Table of minimum direct gaps for crystals that contain thallium

The minimum direct gaps of 6 crystals that contain thallium were obtained from evGW0@r2SCAN calculations run in VASP, and the results are tabulated here. Structural relaxation had been done beforehand with HSE06. Unlike the other columns, the mean atomic mass followed directly from the chemical formula.

| crystal | structure | minimum direct gap (eV) | mean atomic mass (u) |
|---|---|---|---|
| NbTlO4 | P2/c | 3.84 | 60.2 |
| TlSbF8 | Amm2 | 4.94 | 47.8 |
| VTlF8 | Amm2 | 5.65 | 40.7 |
| TlCl | rock salt | 4.15 | 119.9 |
| TaTlF8 | Amm2 | 5.50 | 53.7 |
| NbTlF8 | Amm2 | 5.62 | 44.9 |

The calculated minimum direct gap was largest for VTlF8 (5.65 eV) and smallest for NbTlO4 (3.84 eV). Where the mean atomic mass was higher, the minimum direct gap was usually smaller. One counterexample was TlCl, whose mean atomic mass of 119.9 u was higher than that of NbTlO4, at 60.2 u. Its minimum direct gap, 4.15 eV, was nevertheless larger than the 3.84 eV found for NbTlO4. The minimum direct gap decreased at every step down the group in the series VTlF8 5.65 eV, NbTlF8 5.62 eV, TaTlF8 5.50 eV.